### Films that contain aluminium: band gap, electron affinity and ionisation energy

The band gap, electron affinity and ionisation energy given here for 9 films that contain aluminium were obtained by calculation, using HSE06@PBE as implemented in GPAW. The crystal structures had been relaxed with PBE before these calculations were made.

<table>
<tr><th>crystal</th><th>crystal structure</th><th>film</th><th>band gap (eV)</th><th>electron affinity (eV)</th><th>ionisation energy (eV)</th></tr>
<tr><td>GaAlSb2(010)</td><td>Pmc2_1</td><td>22.7 Å</td><td>1.1</td><td>3.82</td><td>4.9</td></tr>
<tr><td>AlGaInAs3(010)</td><td>Imm2</td><td>8.3 Å</td><td>1.7</td><td>3.67</td><td>5.4</td></tr>
<tr><td>Al3SbAs2(11-20)</td><td>P3m1</td><td>8.3 Å</td><td>1.5</td><td>3.91</td><td>5.4</td></tr>
<tr><td>Al2Ga3As3P2(100)</td><td>Imm2</td><td>6.0 Å</td><td>1.0</td><td>4.72</td><td>5.7</td></tr>
<tr><td>Al3AsP2(100)</td><td>I-4m2</td><td>5.9 Å</td><td>1.0</td><td>4.90</td><td>5.9</td></tr>
<tr><td>Al2Ga2AsP3(010)</td><td>Cm</td><td>5.9 Å</td><td>1.8</td><td>4.30</td><td>6.1</td></tr>
<tr><td>GaAlN2(11-20)</td><td>R3m</td><td>6.3 Å</td><td>3.1</td><td>3.47</td><td>6.6</td></tr>
<tr><td>AlN(11-20)</td><td>wurtzite</td><td>6.3 Å</td><td>4.0</td><td>2.73</td><td>6.7</td></tr>
<tr><td>AlGaO3(0001)</td><td>R-3</td><td>17.9 Å</td><td>5.3</td><td>2.57</td><td>7.9</td></tr>
</table>

The 5 crystals that contain arsenic have a mean band gap of 1.4 eV, and the others one of 3.4 eV. Looking at the band gap and the electron affinity side by side, one tends to fall as the other rises. Al2Ga2AsP3(010) and GaAlSb2(010) go against this tendency. The band gap of Al2Ga2AsP3(010) (1.8 eV) is larger than that of GaAlSb2(010) (1.1 eV), yet its electron affinity (4.30 eV) is larger than the electron affinity of GaAlSb2(010) (3.82 eV).